### Band gap and effective hole mass of crystals that contain aluminium

The table below gives the band gap and effective hole mass of 9 crystals that contain aluminium, calculated with r2SCAN+rVV10 in VASP 6.6.1. Structural relaxation was done beforehand, with PBE.

| crystal | band gap (eV) | hole mass (mₑ) |
|---|---|---|
| ScAlGa2N4 (Pm) | 2.995 | 2.16 |
| AlGa4N5 (R3m) | 2.249 | 0.45 |
| Al6AsP5 (P3m1) | 1.929 | 0.41 |
| AlGa3P4 (R3m) | 1.762 | 0.28 |
| Sc2AlGaN4 (P-1) | 1.449 | 0.42 |
| Al12SbAsP10 (Amm2) | 1.155 | 0.40 |
| Al3GaB2AsP5 (Cm) | 0.969 | 0.33 |
| Al6Sb3As2P (Cm) | 0.772 | 0.23 |
| Al3GaB2As4P2 (Cm) | 0.536 | 0.28 |

- The band gap is largest for ScAlGa2N4 and smallest for Al3GaB2As4P2, with values of 2.995 eV and 0.536 eV.
- On the whole, the effective hole mass and the band gap rise together: a larger effective hole mass mostly goes with a larger band gap.
- Compare Al12SbAsP10 with AlGa3P4: the effective hole mass is 0.40 mₑ for Al12SbAsP10 and 0.28 mₑ for AlGa3P4, so Al12SbAsP10 has the larger effective hole mass. Its band gap, however, is smaller, 1.155 eV against 1.762 eV.
- Of the crystals listed, 6 contain phosphorus. Their mean band gap is 1.187 eV, compared with 2.231 eV for the others.